Calculated density of states near the Fermi level, mean nearest-neighbour distance, Fermi velocity and lattice parameter c for crystals of the WC type

For 12 crystals of the WC type, the density of states near the Fermi level, mean nearest-neighbour distance, Fermi velocity and lattice parameter c were calculated at the PBEsol level using VASP. The results are collected in the following table.

```json
[
  {"crystal": "GeS", "DOS within 0.2 eV of the Fermi level (states/eV per atom)": 0.30, "mean nearest-neighbour distance (Å)": 2.688, "mean Fermi velocity (×10⁵ m/s)": 7.43, "c (Å)": 3.5029},
  {"crystal": "RhRu", "DOS within 0.2 eV of the Fermi level (states/eV per atom)": 1.08, "mean nearest-neighbour distance (Å)": 2.644, "mean Fermi velocity (×10⁵ m/s)": 4.75, "c (Å)": 4.2821},
  {"crystal": "CdPb", "DOS within 0.2 eV of the Fermi level (states/eV per atom)": 0.45, "mean nearest-neighbour distance (Å)": 3.290, "mean Fermi velocity (×10⁵ m/s)": 12.15, "c (Å)": 5.2914},
  {"crystal": "PbTe", "DOS within 0.2 eV of the Fermi level (states/eV per atom)": 0.32, "mean nearest-neighbour distance (Å)": 3.249, "mean Fermi velocity (×10⁵ m/s)": 5.12, "c (Å)": 4.1455},
  {"crystal": "PbSb", "DOS within 0.2 eV of the Fermi level (states/eV per atom)": 0.55, "mean nearest-neighbour distance (Å)": 3.344, "mean Fermi velocity (×10⁵ m/s)": 11.25, "c (Å)": 5.8053},
  {"crystal": "WGe", "DOS within 0.2 eV of the Fermi level (states/eV per atom)": 0.29, "mean nearest-neighbour distance (Å)": 2.563, "mean Fermi velocity (×10⁵ m/s)": 4.92, "c (Å)": 3.5827},
  {"crystal": "MgBi", "DOS within 0.2 eV of the Fermi level (states/eV per atom)": 0.52, "mean nearest-neighbour distance (Å)": 3.133, "mean Fermi velocity (×10⁵ m/s)": 10.14, "c (Å)": 4.6403},
  {"crystal": "TiCo", "DOS within 0.2 eV of the Fermi level (states/eV per atom)": 1.36, "mean nearest-neighbour distance (Å)": 2.486, "mean Fermi velocity (×10⁵ m/s)": 2.21, "c (Å)": 3.7579},
  {"crystal": "ZnAl", "DOS within 0.2 eV of the Fermi level (states/eV per atom)": 0.34, "mean nearest-neighbour distance (Å)": 2.780, "mean Fermi velocity (×10⁵ m/s)": 14.68, "c (Å)": 4.6184},
  {"crystal": "TiN", "DOS within 0.2 eV of the Fermi level (states/eV per atom)": 0.68, "mean nearest-neighbour distance (Å)": 2.130, "mean Fermi velocity (×10⁵ m/s)": 2.76, "c (Å)": 2.6753},
  {"crystal": "InAu", "DOS within 0.2 eV of the Fermi level (states/eV per atom)": 0.38, "mean nearest-neighbour distance (Å)": 2.807, "mean Fermi velocity (×10⁵ m/s)": 10.46, "c (Å)": 3.4542},
  {"crystal": "FeCo", "DOS within 0.2 eV of the Fermi level (states/eV per atom)": 1.74, "mean nearest-neighbour distance (Å)": 2.386, "mean Fermi velocity (×10⁵ m/s)": 2.54, "c (Å)": 3.8667}
]
```

Reading down the mean nearest-neighbour distance column, the largest value is that of PbSb, 3.344 Å, and the smallest value is that of TiN, 2.130 Å. The mean nearest-neighbour distance and the Fermi velocity tend to rise together: where the mean nearest-neighbour distance is larger, the Fermi velocity is usually higher too. The trend does not hold for every pair. PbTe has the larger mean nearest-neighbour distance (3.249 Å against 2.780 Å), yet its Fermi velocity is lower than that of ZnAl (5.12 ×10⁵ m/s against 14.68 ×10⁵ m/s). Although the mean nearest-neighbour distance of CdPb (3.290 Å) nearly equals that of PbTe (3.249 Å), the Fermi velocity differs clearly, 12.15 ×10⁵ m/s for CdPb and 5.12 ×10⁵ m/s for PbTe.